Poisson's ratio and longitudinal speed of sound in a set of crystals of four elements

Here we look at 8 crystals of four elements. Their Poisson's ratio and longitudinal speed of sound were calculated with PET-MAD-S 1.6, using UPET 0.3.1, and are given in the table.

| crystal | structure | Poisson's ratio | longitudinal speed of sound (km/s) |
|---|---|---|---|
| Zr4HfV2N7 | Cm | 0.2668 | 7.03 |
| AlGaIn4N6 | Cm | 0.2968 | 6.30 |
| BaMgBr2F2 | Cm | 0.3092 | 3.75 |
| K2YTe2F | Cmmm | 0.3191 | 3.78 |
| Mg2Zn2HgSe5 | I-4m2 | 0.3259 | 3.97 |
| La3Ga2InPt3 | Amm2 | 0.3330 | 3.42 |
| GaCuSeS | P3m1 | 0.3337 | 4.60 |
| In3Ag3BiSb | Pm | 0.3968 | 2.80 |

Of all the crystals in the table, In3Ag3BiSb has the highest Poisson's ratio (0.3968) and Zr4HfV2N7 the lowest (0.2668). Crystals with a higher longitudinal speed of sound mostly have a lower Poisson's ratio. One case that goes against this is GaCuSeS compared with BaMgBr2F2. With a longitudinal speed of sound of 4.60 km/s against 3.75 km/s, GaCuSeS has the higher longitudinal speed of sound, but its Poisson's ratio of 0.3337 is higher than the 0.3092 of BaMgBr2F2.